# Films that contain cadmium: electron affinity and band gap

The table lists the electron affinity and band gap of 6 films that contain cadmium, calculated with PBE+D3 in VASP 6.6.1. The calculations start from structures already relaxed with PBE.

```json
[
  {"crystal": "Cd2SnO4(010)", "crystal structure": "Pbam", "film": "10.1 Å", "electron affinity (eV)": 5.23, "band gap (eV)": 0.660},
  {"crystal": "CdO(110)", "crystal structure": "zinc blende", "film": "10.9 Å", "electron affinity (eV)": 5.20, "band gap (eV)": 0.484},
  {"crystal": "Mg2ZnCdO4(010)", "crystal structure": "Amm2", "film": "16.0 Å", "electron affinity (eV)": 4.63, "band gap (eV)": 0.969},
  {"crystal": "CdSbS2Cl(001)", "crystal structure": "Pnma", "film": "19.2 Å", "electron affinity (eV)": 4.50, "band gap (eV)": 0.906},
  {"crystal": "MgCdSe2(11-20)", "crystal structure": "P3m1", "film": "8.6 Å", "electron affinity (eV)": 4.01, "band gap (eV)": 2.060},
  {"crystal": "MgCdTe2(11-20)", "crystal structure": "R3m", "film": "9.3 Å", "electron affinity (eV)": 3.73, "band gap (eV)": 1.855}
]
```

MgCdTe2(11-20) shows the smallest electron affinity, 3.73 eV, and Cd2SnO4(010) the largest, 5.23 eV. Crystals with a larger electron affinity mostly have a smaller band gap. Compare Cd2SnO4(010) with CdO(110): Cd2SnO4(010) has the larger electron affinity (5.23 eV versus 5.20 eV) but the larger band gap (0.660 eV versus 0.484 eV). Of the crystals, 3 contain oxygen. Their mean electron affinity is 5.02 eV, compared with 4.08 eV for the rest.